For each of 6 films with (001) faces the table gives band gap, ionisation energy and electron affinity from PBE+D3(BJ) calculations run in GPAW. Before the property calculations, each structure was relaxed with PBE.

| crystal | crystal structure | film | band gap (eV) | ionisation energy (eV) | electron affinity (eV) |
|---|---|---|---|---|---|
| RbF(001) | rock salt | 11.5 Å | 4.846 | 5.68 | 0.829 |
| SiO2(001) | rutile | 4.0 Å | 1.999 | 7.01 | 5.006 |
| Ge3SeO5(001) | – | 11 Å, Se at the surface | 1.247 | 6.32 | 5.073 |
| AlInO3(001) | C2/m | 11.7 Å | 0.806 | 6.34 | 5.533 |
| GeO2(001) | rutile | 5.8 Å | 2.239 | 8.06 | 5.816 |
| SnO2(001) | rutile | 9.7 Å | 0.285 | 6.25 | 5.966 |

The band gap ranges from 0.285 eV for SnO2(001) to 4.846 eV for RbF(001). Sorting by electron affinity roughly reverses the order by band gap, with smaller band gaps mostly among crystals of larger electron affinity. An exception: GeO2(001) has a larger electron affinity than Ge3SeO5(001) (5.816 eV against 5.073 eV), yet its band gap is larger (2.239 eV against 1.247 eV).